Point defects in crystals that contain iodine: outward shift of the neighbours and gap between filled and empty levels

The calculations used PBE+D3(BJ) in the unnamed plane-wave code and cover 7 point defects in crystals that contain iodine. For each, the table gives the outward shift of the neighbours and gap between filled and empty levels.

```
crystal	crystal structure	defect	mean outward shift of neighbours (Å)	gap between filled and empty levels (eV)
BiSb2I2Br	Pmn2_1	Bi-on-Br antisite, cell of 36 atoms	-0.13	0.000
CdPbI4	R-3m	I vacancy (next to 3 Cd), cell of 23 atoms	0.20	0.000
NaI	rock salt	Na vacancy, cell of 31 atoms	0.01	0.000
Y2GeI2	R-3m	Ge vacancy, cell of 34 atoms	0.04	0.000
NbI2O	C2	Nb vacancy, cell of 31 atoms	0.13	0.267
Sb2SeSI2	P2_1/m	Se-on-S antisite, cell of 24 atoms	0.04	1.341
Bi2I5Br	Cm	Br-on-I antisite (site 1 of 3), cell of 24 atoms	-0.02	2.181
```

In this table, the gap between filled and empty levels and the outward shift of the neighbours show no clear relation. Across the table, the outward shift of the neighbours spans from -0.13 Å for the Bi-on-Br antisite in BiSb2I2Br up to 0.20 Å for the I vacancy in CdPbI4.